Here we look at 19 point defects in crystals that contain vanadium. For each one, the distance to the site's neighbours, substitution energy and change in volume per atom were computed with PBE, using VASP 6.6.1, and the results are collected in the table.

```
crystal	crystal structure	defect	mean distance to neighbours (Å)	substitution energy (eV)	change in volume (%)
V3Sb3N8	R3	C-doped, cell of 28 atoms	2.01	2.9	0.91
HfTaV4	F-43m	Ti-doped, cell of 24 atoms	3.03	0.5	-0.03
VZn3	Cu3Au type	In-doped, cell of 32 atoms	2.78	0.4	1.74
V	bcc	Ta-doped, cell of 32 atoms	2.67	0.2	1.19
V2SiS2N2	P-6m2	C-doped, −2.4% biaxial strain in the (0001) plane, cell of 28 atoms	1.70	1.4	2.32
V6SiAs	Pm-3	Al-doped, cell of 32 atoms	2.67	1.4	0.57
VO2	P4_2/mnm	In-doped, cell of 24 atoms	2.15	3.0	3.71
VO	I4/mmm	Ti-doped, cell of 32 atoms	2.18	-1.3	0.42
Ti3V2Ge3	P6_3/mcm	Fe-doped, cell of 32 atoms	2.58	0.7	-0.45
TaVC	P3m1	N-doped, cell of 27 atoms	2.11	-1.1	-0.42
ZrV2	cubic Laves	Cr-doped, cell of 24 atoms	2.50	-0.2	-0.39
VCoSi	half-Heusler	Zn-doped, cell of 24 atoms	2.42	2.9	1.04
TaNbVN3	R3	Hf-doped, cell of 24 atoms	2.22	-0.3	0.83
V6OsGe	Pm-3	As-doped, cell of 32 atoms	2.67	-0.2	-0.07
VInCd2As4	I-4	Au-doped, cell of 32 atoms	2.58	0.8	-0.94
HfV2	cubic Laves	W-doped, cell of 24 atoms	2.62	-0.5	0.86
VCu3S4	P-43m	Ti-doped, cell of 32 atoms	2.28	-0.4	1.15
VCdAgO4	Pnma	Cu-doped, cell of 28 atoms	2.19	0.0	-1.48
V2CN	P4/mmm	P-doped, cell of 32 atoms	2.29	1.7	3.73
```

Scanning the distance to the site's neighbours column, you will find the largest value for Ti-doped HfTaV4, at 3.03 Å, and the smallest for C-doped V2SiS2N2, at 1.70 Å. Plotting change in volume per atom against distance to the site's neighbours for these crystals would give no clear trend. Group the crystals by whether they contain nitrogen. The 4 that do have a mean distance to the site's neighbours of 2.06 Å, the others one of 2.50 Å.